### Density and volume per atom of crystals that contain sulfur

Below you find the density and volume per atom of 16 crystals that contain sulfur. None of these values were measured. They were calculated with rev-vdW-DF2 in Quantum ESPRESSO. Note the mean atomic mass in the table. It depends only on the formula and is not a calculation result.

```
crystal,structure,density (g/cm³),mean atomic mass (u),volume per atom (Å³)
W4Te7S,P3m1,9.36,138.4,24.540
Pb8Se7S,Pmmm,8.03,140.2,28.983
Mo4Te6SeS,P3m1,7.30,105.0,23.902
WMo3Te4S4,P3m1,7.13,92.5,21.550
Ti2Re2Se7S,P3m1,7.00,87.8,20.819
TiPt2SnSe6S2,Cm,6.73,91.2,22.508
Mo3Se5S,P3m1,6.66,79.4,19.800
CdS,P3_221,5.52,72.2,21.724
RuS2,CdI2 type,5.48,55.1,16.677
Ga2SeSO,P-6m2,5.25,53.3,16.851
Sn3S2,P2_1/m,5.24,84.0,26.638
GaIn3Se2S2,Pm,4.90,79.5,26.930
WMoS6,Amm2,4.62,59.0,21.233
Al2CuSnS5,P3m1,3.96,44.1,18.454
Mg2Sc2Te2S3,P-3m1,3.48,54.4,25.940
AlSiS,R-3m,2.23,29.0,21.607
```

The density is highest for W4Te7S. Its value is 9.36 g/cm³. The density is lowest for AlSiS. Its value is 2.23 g/cm³. Now compare the mean atomic mass with the density. Crystals with a higher mean atomic mass mostly have a higher density as well. This is a tendency, not a strict rule. Be careful with this trend. For Sn3S2, the mean atomic mass is 84.0 u and the density is 5.24 g/cm³. For CdS, the mean atomic mass is 72.2 u and the density is 5.52 g/cm³. Here the higher mean atomic mass comes with a density that is lower. Compare Sn3S2 with CdS. The crystal Sn3S2 has heavier atoms. Yet Sn3S2 is less dense. This is because its atoms take up more room, at 26.638 Å³ compared with 21.724 Å³. Since density is mean atomic mass divided by volume per atom, this fully explains the result. Likewise, GaIn3Se2S2 and RuS2 do not fit the tendency. The mean atomic mass of GaIn3Se2S2, 79.5 u, is higher than the 55.1 u of RuS2. Even so, GaIn3Se2S2 has the lower density. Its value is 4.90 g/cm³, while RuS2 has 5.48 g/cm³. The volume per atom of GaIn3Se2S2 is 26.930 Å³. For RuS2, it is 16.677 Å³. This difference makes GaIn3Se2S2 the less dense crystal. It does so even though the atoms of GaIn3Se2S2 are heavier. Density is simply mean atomic mass divided by volume per atom.